Calculated values of the distance to the site's neighbours and change in volume per atom are reported here for 9 point defects in crystals that contain arsenic. All calculations were carried out in UPET 0.3.1 at the PET-OMat-S+D3(BJ) level.

```
crystal      crystal structure                      defect  mean distance to neighbours (Å)  change in volume (%)
SbAs3Te6                P2_1/m   P-doped, cell of 40 atoms                             2.79                  -0.3
Ga2AsP                  Pmn2_1  Te-doped, cell of 32 atoms                             2.67                   2.7
Al4AsP3                    R3m                    5.56% Te                             2.67                   1.3
In2AsP                    P3m1                    16.7% Si                             2.63                  -0.3
Al4Ga2As3P3               P3m1  Hg-doped, cell of 48 atoms                             2.51                   0.9
GaAlAs2                   P3m1                    8.33% Ge                             2.49                   0.2
AlGa2InAs4                 R3m  Zn-doped, cell of 48 atoms                             2.46                  -0.2
Ga3AlAs4                  P3m1  Si-doped, cell of 32 atoms                             2.38                  -0.2
RbKAs2F12                  P-1  Ge-doped, cell of 32 atoms                             1.83                   0.2
```

For the 4 entries that contain phosphorus, the mean change in volume per atom comes to 1.2 %. The other entries give a mean of -0.1 %. No clear relation between the change in volume per atom and the distance to the site's neighbours is seen in this table.